This table holds calculated density, mean nearest-neighbour distance and effective hole mass for 8 crystals that contain lead. The method is LAK, the program VASP.

| crystal | density (g/cm³) | mean nearest-neighbour distance (Å) | hole mass (mₑ) |
|---|---|---|---|
| SrPbPBr (Pmm2) | 3.947 | 2.86 | 1.11 |
| Cs4CaPb3Br12 (Im-3m) | 4.326 | 3.17 | 0.34 |
| SnPbBi2Cl2O4 (Amm2) | 7.241 | 2.48 | 2.07 |
| BaTiSnPbO6 (Pm) | 7.332 | 2.11 | 1.49 |
| ScNbPb2O6 (Amm2) | 7.407 | 2.06 | 0.69 |
| PbZrO3 (Amm2) | 7.604 | 2.11 | 0.65 |
| HfTiPb2O6 (Imm2) | 8.992 | 2.05 | 0.57 |
| Pb2O3 (P2_1/c) | 9.509 | 2.21 | 2.49 |

The density does not follow the effective hole mass in any clear way here.